# Substitution energy and gap between filled and empty levels of germanium-doped crystals

The table below lists the substitution energy and gap between filled and empty levels of 11 germanium-doped crystals, calculated with r2SCAN+D3(BJ) in VASP.

```
crystal	crystal structure	defect	substitution energy (eV)	gap between filled and empty levels (eV)
CrSiTe3	R-3	Ge-doped, cell of 30 atoms	0.134	0.6
Sb2Te2Se	R-3m	Ge-doped, cell of 35 atoms	0.431	0.0
Bi4Se3	R-3m	Ge-doped, cell of 28 atoms	0.500	0.0
Sb2S3	C2/m	Ge-doped, cell of 30 atoms	0.646	0.0
SnS2	CdI2 type	Ge-doped, cell of 27 atoms	0.901	1.7
SbSI	Pnma	Ge-doped, cell of 24 atoms	0.909	0.3
GaIn3Se3S	P3m1	Ge-doped, cell of 32 atoms	1.684	0.0
GaIn2Se3	P1	Ge-doped, cell of 36 atoms	1.815	0.0
HgSe	P3_221	Ge-doped, cell of 24 atoms	1.965	0.4
Al4Se3S	P3m1	Ge-doped, cell of 32 atoms	2.041	0.0
AsPO4	Pnma	Ge-doped, cell of 48 atoms	4.726	0.9
```

The substitution energy ranges from 0.134 eV for Ge-doped CrSiTe3 to 4.726 eV for Ge-doped AsPO4. For the crystals considered here, the substitution energy and the gap between filled and empty levels vary largely independently of each other. The crystals Ge-doped SnS2 and Ge-doped SbSI have nearly the same substitution energy (0.901 eV and 0.909 eV) but clearly different values of gap between filled and empty levels (1.7 eV and 0.3 eV).